The following table gives bulk modulus, Young's modulus, formation energy and Debye temperature for each of 14 crystals that contain cadmium, as calculated at the PBEsol level in the unnamed code.

```
crystal	structure	bulk modulus (GPa)	Young's modulus (GPa)	formation energy (eV/atom)	elastic Debye temperature (K)
Mg2ZnCdTe4	Pm	40.0	36.88	-0.5925	178.6
HgCdTe2	Cm	41.6	37.40	-0.2623	146.2
Cd5Te2Se2S	R3m	47.8	39.78	-0.4803	174.4
ZnCd4Te4Se	I-4m2	44.8	42.22	-0.4094	174.1
Mg2Cd2TeS3	Pm	51.9	42.25	-0.8815	223.4
Cd6SeS5	P-62m	79.8	43.16	-0.5018	194.2
TaGaCd2P4	Pmm2	72.0	49.27	-0.0691	214.3
Cd3Cu	Cu3Au type	82.0	51.33	0.0906	180.9
GaCd2AgS4	I-42m	66.2	53.49	-0.5867	238.2
Ga2CdO4	I-4	79.9	71.65	-1.6281	310.3
Sr2CdSe2F2	P-4m2	54.7	71.74	-2.4402	273.6
CaMgCdO3	C2/m	107.1	90.81	-2.1825	381.6
ZnCd3O4	Pm-3m	152.5	137.92	-1.0692	369.1
CdNi3N	Pm-3m	212.3	206.42	-0.1474	436.4
```

At the upper end of the Debye temperature column stands CdNi3N with 436.4 K. At the lower end stands HgCdTe2 with 146.2 K. When the crystals are compared pairwise, the one with the higher Debye temperature mostly has the higher Young's modulus too. Not every pair follows the rule. For Mg2Cd2TeS3 the Debye temperature is 223.4 K and for Cd3Cu it is 180.9 K, yet the Young's modulus of Mg2Cd2TeS3 (42.25 GPa) is lower than that of Cd3Cu (51.33 GPa). Crystals that contain oxygen, of which there are 3, show a mean Debye temperature of 353.7 K, while the other crystals average 221.3 K.